Calculated values of ionisation energy, minimum direct gap, electron affinity and surface energy for films with (11-20) faces

All values in the table below are results of calculations with r2SCAN in VASP. They give the ionisation energy, minimum direct gap, electron affinity and surface energy of 9 films with (11-20) faces.

| crystal | crystal structure | film | ionisation energy (eV) | minimum direct gap (eV) | electron affinity (eV) | surface energy (J/m²) |
|---|---|---|---|---|---|---|
| MgZnSeS(11-20) | P3m1 | 10.0 Å | 6.259 | 3.06 | 3.196 | 0.5 |
| HgSe(11-20) | wurtzite | 6.6 Å | 5.767 | 1.34 | 4.437 | 0.2 |
| Mg2Cd3Te5(11-20) | R3m | 6.9 Å | 5.679 | 2.26 | 3.418 | 0.3 |
| Al4GaSb2As3(11-20) | R3m | 6.2 Å | 5.345 | 0.45 | 4.898 | 0.7 |
| AlGa2InSb4(11-20) | R3m | 8.8 Å | 4.860 | 1.26 | 3.895 | 0.5 |
| MgSiN2(11-20) | R-3m | 8.5 Å | 4.807 | 2.93 | 1.876 | 2.2 |
| Sn3TeSe2(11-20) | P-3m1 | 8.7 Å | 4.694 | 0.98 | 3.766 | 0.2 |
| CdPb4Te4S(11-20) | R3m | 6.6 Å | 4.665 | 0.61 | 4.181 | 0.4 |
| InBSb2(11-20) | P3m1 | 6.1 Å | 4.039 | 0.45 | 3.873 | 0.1 |

A mean minimum direct gap of 2.75 eV is found for the 3 crystals that contain magnesium, and one of 0.85 eV for the rest. The electron affinity and the minimum direct gap tend to move in opposite directions across the table. A counterexample is provided by HgSe(11-20) and InBSb2(11-20). The electron affinity is 4.437 eV for HgSe(11-20) and 3.873 eV for InBSb2(11-20), so that of HgSe(11-20) is larger. The minimum direct gap is 1.34 eV for HgSe(11-20) and 0.45 eV for InBSb2(11-20), so that of HgSe(11-20) is larger.